Listed: maximum gap near the Fermi level, change in volume per atom and distance to the site's neighbours of 13 point defects in crystals that contain barium. All values were calculated with PBEsol in the unnamed plane-wave code.

```
crystal      crystal structure                      defect  max. gap near the Fermi level (eV)  change in volume (%)  mean distance to neighbours (Å)
BaSc2Se4O12                P-1  Ga-doped, cell of 38 atoms                                4.01                   1.0                             1.77
BaNiO2                    Cmcm                      25% Al                                0.58                   0.6                             1.86
Ba2ZnAsN                P2_1/m  Cu-doped, cell of 40 atoms                                0.41                  −0.3                             1.87
BaTiO3                     R3m                    7.14% Si                                2.28                   0.3                             1.98
BaSnO3        cubic perovskite  Ga-doped, cell of 40 atoms                                1.00                  −0.9                             2.03
Ba2LaNbO6                 C2/m                      25% Sn                                3.12                   0.6                             2.08
Ba2LaSbO6                  R-3  Mg-doped, cell of 40 atoms                                3.60                  −3.1                             2.20
BaWO4                   I4_1/a   P-doped, cell of 24 atoms                                1.92                   4.4                             2.27
BaAl2O4                 P6_322   P-doped, cell of 42 atoms                                2.74                   5.6                             2.30
BaYCuS3                   Cmcm  Ag-doped, cell of 36 atoms                                1.07                   0.9                             2.50
Ba3MoO6                   C2/m   P-doped, cell of 30 atoms                                0.68                   4.2                             2.56
BaLaAlS4                P2_1/m  Sc-doped, cell of 28 atoms                                1.58                  −1.5                             2.67
BaScIO2                   Cmcm  Se-doped, cell of 30 atoms                                2.31                  −0.8                             3.94
```

The largest change in volume per atom in the table is found for P-doped BaAl2O4 (5.6 %), the smallest for Mg-doped Ba2LaSbO6 (−3.1 %). The change in volume per atom does not follow the maximum gap near the Fermi level in any clear way here. The 3 crystals that contain lanthanum have a mean change in volume per atom of −1.3 %, the others one of 1.5 %.